# Calculated volume per atom and lattice parameter b of crystals of space group P2/m that contain selenium

Calculated values of volume per atom and lattice parameter b for 15 crystals of space group P2/m that contain selenium are collected in the table. The calculations used r2SCAN+rVV10 in VASP.

| crystal | volume per atom (Å³) | b (Å) |
|---|---|---|
| Sb4Te3Se3 | 30.2 | 4.1628 |
| Sb4Se3S3 | 25.8 | 3.9616 |
| ZrTiSe4 | 23.9 | 3.6791 |
| PtSnSe4 | 23.8 | 3.7855 |
| HfPt2SnSe8 | 23.8 | 3.7629 |
| MoSnSe4 | 23.8 | 3.5936 |
| ReSnSe4 | 23.6 | 3.7011 |
| GeSnSe2S2 | 23.2 | 3.6306 |
| HfPdSe4 | 23.2 | 3.7400 |
| TiSnSe2S2 | 23.0 | 3.6003 |
| TaPtSe4 | 22.9 | 3.6481 |
| ZrCrSe4 | 22.8 | 3.6820 |
| NbPtSe4 | 22.7 | 3.6468 |
| PtMoSe4 | 21.5 | 3.5501 |
| PdMoSe4 | 21.1 | 3.5130 |

On the whole, the crystals with a larger lattice parameter b are also those with a larger volume per atom, with some exceptions. Compare ZrCrSe4 with MoSnSe4: ZrCrSe4 has the larger lattice parameter b, 3.6820 Å against 3.5936 Å, and still its volume per atom (22.8 Å³) is smaller than that of MoSnSe4 (23.8 Å³). Taking the 3 crystals that contain molybdenum as one group, their mean volume per atom is 22.1 Å³, against 24.1 Å³ for the rest. Of the crystals in the table, Sb4Te3Se3 has the largest volume per atom, 30.2 Å³, and PdMoSe4 the smallest volume per atom, 21.1 Å³.